**Table of work function and density of states near the Fermi level for films that contain nickel**

The values of work function and density of states near the Fermi level in this table are calculated, not measured. They come from PBE runs in CP2K 2026.2 for 9 films that contain nickel. Structures were relaxed beforehand with LDA.

```
crystal          crystal structure                    film  work function (eV)  DOS within 0.2 eV of the Fermi level (states/eV per atom)
NiSi2(111)                fluorite                   6.2 Å                4.58                                                      0.428
NiPtSi2(010)                Pmc2_1                  11.5 Å                4.79                                                      0.485
NiGe(100)                        –  8 Å, Ge at the surface                4.59                                                      0.554
NbNiSi(110)           half-Heusler                   5.9 Å                4.59                                                      0.558
AlNi2Bi(100)                Pmn2_1                   5.9 Å                4.36                                                      0.630
Fe2CoNi(110)                P4/mmm                   4.0 Å                4.79                                                      0.684
TiNi(001)                     Cmcm                  13.8 Å                3.98                                                      0.746
La2NiSi3(11-20)              P-6m2                   8.1 Å                3.58                                                      0.753
Ni3Mo(100)                    Pmmn                   6.2 Å                4.93                                                      0.962
```

The work function and the density of states near the Fermi level show no clear relation in this table. The highest density of states near the Fermi level here is 0.962 states/eV per atom, for Ni3Mo(100). The lowest is 0.428 states/eV per atom, for NiSi2(111).